For this report, 12 crystals of space group Amm2 were studied. Their density and mean nearest-neighbour distance, as calculated with PET-OMat-S in UPET, are shown in the table. The mean atomic mass does not come from the calculations, since it is fixed by the chemical formula.

```
crystal,mean atomic mass (u),density (g/cm³),mean nearest-neighbour distance (Å)
Cd3HgTeSeS2,101,5.643,2.639
Al2NiCu2Ag3,70,8.001,2.627
Cd4Cu7Ag,84,8.981,2.623
Al5CoPt3Ru,88,10.560,2.586
AlIn3As4,84,4.975,2.581
Pd5PtGe3,105,11.209,2.542
ZrSiGe2,66,5.225,2.533
Hf3Nb3B4,86,10.411,2.251
TaNbVCN2,61,9.199,2.085
Li12Ga4SO11,20,3.035,1.927
Li4Si2PN3,16,1.530,1.831
LuCoC2,64,9.412,1.816
```

When the crystals are compared, those with a higher mean atomic mass usually also show a larger mean nearest-neighbour distance, though there may be exceptions. Pd5PtGe3 departs from this tendency: its mean atomic mass is higher than that of Al2NiCu2Ag3 (105 u against 70 u), yet its mean nearest-neighbour distance is smaller (2.542 Å against 2.627 Å). Of the crystals in the table, Cd3HgTeSeS2 has the largest mean nearest-neighbour distance, at 2.639 Å, and LuCoC2 has the smallest mean nearest-neighbour distance, at 1.816 Å.